## Results for single layers: band gap, ionisation energy and electron affinity

This memo covers 7 single layers. For each, band gap, ionisation energy and electron affinity were calculated with PBE, using VASP. The crystal structures were relaxed beforehand with PBEsol.

\begin{tabular}{lrrr}
\hline
crystal & band gap (eV) & ionisation energy (eV) & electron affinity (eV) \\
\hline
CdSnAs2S6 & 1.1 & 5.7 & 4.571 \\
Hf3SeS5 & 1.1 & 6.1 & 5.069 \\
ZrSnS4 & 0.3 & 6.5 & 6.209 \\
CdSnP2S6 & 1.9 & 5.6 & 3.726 \\
PtSnSeS3 & 1.0 & 5.7 & 4.734 \\
CdSnSb2S6 & 0.8 & 5.6 & 4.786 \\
ZnWO4 & 3.6 & 7.6 & 4.009 \\
\hline
\end{tabular}

The electron affinity of ZrSnS4 is the largest in the set (6.209 eV). The electron affinity of CdSnP2S6 is the smallest (3.726 eV). The trend is negative. Crystals whose electron affinity is larger usually show a smaller band gap. Compare Hf3SeS5 and PtSnSeS3. Electron affinity: 5.069 eV and 4.734 eV. Band gap: 1.1 eV and 1.0 eV. So Hf3SeS5 has the larger electron affinity but the larger band gap.